## Effective electron mass and effective hole mass of crystals that contain selenium

We calculated the effective electron mass and effective hole mass of 13 crystals that contain selenium with r2SCAN+D3(BJ), using VASP, and collected the results in the table. Before these calculations, the structures had been relaxed with a different method, PBE+D3(BJ). The mean atomic mass is not a calculated result. It follows directly from the formula.

```
crystal	mean atomic mass (u)	electron mass (mₑ)	hole mass (mₑ)
In2TeSe (R3m)	109	0.08	0.120
InSe (P6_3/mmc)	97	0.11	0.202
Ga2TeSe (P3m1)	87	0.11	0.190
Ga3InSe4 (P3m1)	80	0.12	0.257
GaIn3Se3S (P3m1)	85	0.13	0.251
ZnPbSeS (P3m1)	96	0.14	0.341
In2SeS (P-3m1)	85	0.14	0.263
GaInSeS (P6_3mc)	74	0.15	0.301
GaInSeS (P-6m2)	74	0.16	0.410
BiSbTe2Se (Pm)	133	0.17	0.075
Sb2Se3 (Pnma)	96	0.18	0.425
SnSeS (P3m1)	77	0.33	0.737
Al4Te2SeS (P31m)	59	0.55	0.350
```

The largest effective hole mass in the table belongs to SnSeS (0.737 mₑ), the smallest to BiSbTe2Se (0.075 mₑ). As a rule, the larger the effective electron mass, the larger the effective hole mass, though not without exceptions. One pair that goes against it is BiSbTe2Se (effective electron mass 0.17 mₑ, effective hole mass 0.075 mₑ) and Ga3InSe4 (effective electron mass 0.12 mₑ, effective hole mass 0.257 mₑ). BiSbTe2Se has the larger effective electron mass, yet its effective hole mass is smaller. Averaged over the 4 crystals that contain tellurium, the effective hole mass is 0.184 mₑ. The remaining crystals average 0.354 mₑ.